### Computed distance to the site's neighbours, change in volume per atom and density of states near the Fermi level for a set of point defects in crystals that contain tantalum

Calculated values (r2SCAN, VASP) of the distance to the site's neighbours, change in volume per atom and density of states near the Fermi level are tabulated for 17 point defects in crystals that contain tantalum.

```
crystal	crystal structure	defect	mean distance to neighbours (Å)	change in volume (%)	DOS within 0.4 eV of the Fermi level (states/eV per atom)
Ta5B6	Cmmm	8.33% N	2.09	1.3	0.263
TaNbC	P3m1	25% V	2.09	-2.6	0.340
Ta2NbN3	P-62c	25% V	2.13	-2.9	0.146
TaNb5N6	P-6m2	20% Ti	2.19	-1.6	0.289
TiTa7Al2C6	P3m1	16.7% N	2.20	-0.4	0.346
TaNb3C4	Pm-3m	W-doped, cell of 32 atoms	2.23	-0.5	0.342
TaNb4N5	Cm	20% O	2.25	0.5	0.312
TaNbN2	Imm2	25% B	2.26	4.0	0.525
Ta2NbC3	P-3m1	Sn-doped, cell of 24 atoms	2.27	1.4	0.322
HfTa2C3	Immm	6.67% B	2.28	0.6	0.257
Ta6NbC7	R-3m	4.76% Si	2.44	2.4	0.318
Hf3TaNb2N6	P3m1	16.7% S	2.58	7.6	0.313
TaIrSi	Pnma	12.5% Ga	2.62	0.7	0.311
Ta2Si	I4/mcm	25% As	2.64	1.0	0.572
Ta2NbSi6	C222	V-doped, cell of 36 atoms	2.65	-1.1	0.300
Hf3Ti4TaSi8	Pm	6.25% Al	2.65	0.8	0.372
TiTa3Si8	C222	12.5% As	2.75	2.7	0.268
```

No tendency linking the density of states near the Fermi level to the change in volume per atom can be made out from these values. The density of states near the Fermi level ranges from 0.146 states/eV per atom for Ta2NbN3 with 25% V to 0.572 states/eV per atom for Ta2Si with 25% As.